Calculated band gaps for crystals that contain indium

The table below gives the band gaps of 11 crystals that contain indium, calculated with SCAN in GPAW. Prior to these calculations, all structures had been relaxed using HSE06. The column for mean atomic mass follows from each formula alone and is independent of the calculations.

| crystal | structure | band gap (eV) | mean atomic mass (u) |
|---|---|---|---|
| ZnIn2SnP4 | Amm2 | 0.15 | 67.20 |
| ScInS2 | R3m | 0.56 | 55.97 |
| InAgS2 | I-42d | 0.75 | 71.70 |
| GaInS2 | R3m | 0.83 | 62.17 |
| ZnIn2SnP4 | I-42m | 1.00 | 67.20 |
| YInS2 | R3m | 1.27 | 66.96 |
| Mg2InAgSe4 | I-42m | 1.62 | 73.40 |
| Ca2InAgSe4 | I-42m | 1.63 | 77.34 |
| CaMgInAgSe4 | I-4 | 1.67 | 75.37 |
| ScInAg2S4 | I-4 | 1.87 | 62.97 |
| Na4InBH8Cl2O8 | P-4m2 | 4.16 | 17.69 |

Within this set, knowing the band gap of a crystal says little about its mean atomic mass.